# Table of substitution energy, distance to the site's neighbours and change in volume per atom for antimony-doped crystals

Listed below are the calculated substitution energy, distance to the site's neighbours and change in volume per atom of 7 antimony-doped crystals. The calculations were done with MACE-MPA-0 in MACE 0.3.16.

| crystal | crystal structure | defect | substitution energy (eV) | mean distance to neighbours (Å) | change in volume (%) |
|---|---|---|---|---|---|
| Si6SnC | R3m | Sb-doped, cell of 32 atoms | -0.924 | 2.6792 | 6.3 |
| Ag | P6_3/mmc | Sb-doped, cell of 36 atoms | 0.099 | 2.9953 | 1.1 |
| Si9Sn | R3m | Sb-doped, cell of 40 atoms | 0.164 | 2.6039 | -0.2 |
| HfGeO4 | Cmmm | Sb-doped, cell of 24 atoms | 0.552 | 2.0341 | 3.7 |
| FeGe | P2_13 | Sb-doped, cell of 32 atoms | 0.838 | 2.7592 | 1.6 |
| Al5As2P3 | R3m | Sb-doped, cell of 30 atoms | 0.988 | 2.6186 | 1.4 |
| Mg4Se3S | Pm-3m | Sb-doped, cell of 32 atoms | 2.941 | 2.8498 | 3.3 |

The change in volume per atom is largest for Sb-doped Si6SnC (6.3 %) and smallest for Sb-doped Si9Sn (-0.2 %). Knowing the change in volume per atom of a crystal in this set tells one little about its distance to the site's neighbours.

The defects are neutral, and their energies refer to atoms exchanged with the pure elements.